For each of 8 zirconium vacancies, the outward shift of the neighbours, defect formation energy and maximum shift of a host atom were calculated with PET-OMat-S using UPET 0.3.1 and are given in the table below.

```
crystal    crystal structure                                       defect  mean outward shift of neighbours (Å)  defect formation energy (eV)  max. shift of a host atom (Å)
Zr2Ta3                  R-3m                 Zr vacancy, cell of 34 atoms                                  −0.2                          0.03                           1.04
ZrTiO4                  Pnc2                 Zr vacancy, cell of 23 atoms                                   0.2                         15.94                           0.37
Zr4AlGaC2              P-6m2   Zr vacancy (site 2 of 2), cell of 31 atoms                                   0.1                          4.85                           0.19
Zr3AlN                  Cmcm  Zr vacancy (15-fold site), cell of 29 atoms                                   0.1                          3.31                           0.14
Zr5Al2C3                R-3m   Zr vacancy (site 1 of 3), cell of 29 atoms                                   0.1                          7.09                           0.13
ZrTi2N3                P-3m1                 Zr vacancy, cell of 23 atoms                                   0.0                          2.72                           0.09
ZrHfTi2N4               Pmm2                 Zr vacancy, cell of 31 atoms                                   0.1                          3.43                           0.08
ZrHfCN                P4/mmm                 Zr vacancy, cell of 31 atoms                                   0.1                          5.59                           0.06
```

The data give no clear link between the defect formation energy and the maximum shift of a host atom. Of all entries, the Zr vacancy in Zr2Ta3 has the largest maximum shift of a host atom (1.04 Å). The smallest belongs to the Zr vacancy in ZrHfCN (0.06 Å).